SIESTA was used with PBE+U to calculate maximum atomic spin moment and gap between filled and empty levels. The calculations cover 10 point defects in crystals that contain titanium. The table below gives the results. Before these calculations, the structures had been relaxed with PBEsol.

| crystal | crystal structure | defect | max. spin moment of an atom (μB) | gap between filled and empty levels (eV) |
|---|---|---|---|---|
| BaTiO3 | P4mm | H interstitial, cell of 41 atoms | 0.39 | 0.4 |
| ZrHfTi2O8 | Pm | Ti vacancy (site 1 of 2), cell of 23 atoms | 0.97 | 0.5 |
| MgTi2P2O10 | P2_1/c | Ti interstitial, cell of 31 atoms | 0.71 | 0.0 |
| LuScTi2O7 | C2 | 16.7% V | 0.91 | 1.5 |
| BaTiB2O6 | R-3 | Sb-doped, cell of 40 atoms | 0.27 | 0.1 |
| TiO2 | Fd-3m | N-doped, cell of 24 atoms | 0.83 | 0.0 |
| ZrTiO4 | C2/m | N-doped, cell of 36 atoms | 0.64 | 0.9 |
| Ba2SrTi3O9 | Amm2 | Ti vacancy (site 1 of 3), cell of 29 atoms | 0.42 | 0.0 |
| SrCaTi2O6 | Cmcm | 25% Fe | 3.59 | 0.0 |
| HfTiO4 | P2_12_12 | Hf vacancy, cell of 23 atoms | 0.63 | 0.0 |

N-doped ZrTiO4 and the Hf vacancy in HfTiO4 have nearly the same maximum atomic spin moment, 0.64 μB and 0.63 μB. Their gap between filled and empty levels differs clearly, with 0.9 eV for N-doped ZrTiO4 and 0.0 eV for the Hf vacancy in HfTiO4. The gap between filled and empty levels does not follow the maximum atomic spin moment in any clear way here.